### Calculated electron affinity, ionisation energy and minimum direct gap for films that contain phosphorus

Here we look at 10 films that contain phosphorus. For each one the table gives electron affinity, ionisation energy and minimum direct gap, calculated with r2SCAN+D3(BJ) using the unnamed code.

```
crystal         crystal structure    film  electron affinity (eV)  ionisation energy (eV)  minimum direct gap (eV)
In5AsP3N(010)                Imm2   8.2 Å                    4.49                   5.080                    0.590
GaInAsP(11-20)                R3m   6.2 Å                    4.61                   5.334                    1.032
Al2SbP(11-20)                 R3m  18.5 Å                    4.26                   4.918                    1.144
GaIn2AsP2(010)                 Cc   6.2 Å                    4.68                   5.435                    1.154
BaCdPF(100)                P4/nmm  13.1 Å                    2.30                   3.693                    1.472
AlGa4P5(100)                 Imm2   7.8 Å                    4.12                   5.672                    1.549
LiZnP(110)           half-Heusler   6.1 Å                    3.35                   4.317                    1.617
GaInP2(11-20)                P3m1   6.0 Å                    4.38                   5.735                    1.624
GaAlP2(110)                 I-42d   3.9 Å                    3.69                   6.054                    2.568
Ca2PN3(001)                  Cmce  11.2 Å                    1.29                   4.257                    2.967
```

The electron affinity is largest for GaIn2AsP2(010) (4.68 eV) and smallest for Ca2PN3(001) (1.29 eV). Compare the columns for minimum direct gap and electron affinity. Where the minimum direct gap is larger, the electron affinity is mostly smaller. Not every pair fits. Compare GaInP2(11-20) (minimum direct gap 1.624 eV, electron affinity 4.38 eV) with BaCdPF(100) (minimum direct gap 1.472 eV, electron affinity 2.30 eV). The minimum direct gap is larger for GaInP2(11-20), and yet the electron affinity is larger.